The table lists density, minimum optical phonon frequency and lattice parameter a for 13 crystals with the half-Heusler structure that contain antimony, calculated with MACE-MPA-0 in MACE. Mean atomic mass is given for reference and is fixed by the formula of each crystal.

```
crystal	density (g/cm³)	min. optical phonon at Γ (cm⁻¹)	mean atomic mass (u)	a (Å)
MnAuSb	9.18	112	124.6	6.4653
NiReSb	12.01	83	122.2	5.8748
ScPtSb	9.27	145	120.6	6.3761
HoNiSb	8.96	148	115.1	6.3503
DyNiSb	8.84	148	114.3	6.3625
TbNiSb	8.68	150	113.1	6.3803
NbRuSb	8.88	186	105.2	6.1814
InNiSb	7.83	128	98.4	6.3041
NbCoSb	8.64	161	91.2	5.9481
ScPdSb	7.03	159	91.0	6.3680
NbFeSb	8.78	181	90.2	5.8932
MnNiSb	7.53	185	78.5	5.9225
VFeSb	7.81	184	76.2	5.7928
```

Where the minimum optical phonon frequency is higher, the mean atomic mass is usually lower. NbRuSb and ScPdSb do not follow this tendency. NbRuSb has the higher minimum optical phonon frequency (186 cm⁻¹ against 159 cm⁻¹), but its mean atomic mass is higher (105.2 u against 91.0 u).

Similar minimum optical phonon frequency does not imply similar mean atomic mass: NbRuSb (186 cm⁻¹, 105.2 u) and VFeSb (184 cm⁻¹, 76.2 u) are an example. Of the crystals listed, 3 contain niobium. Their mean minimum optical phonon frequency is 176 cm⁻¹, against 144 cm⁻¹ for the others.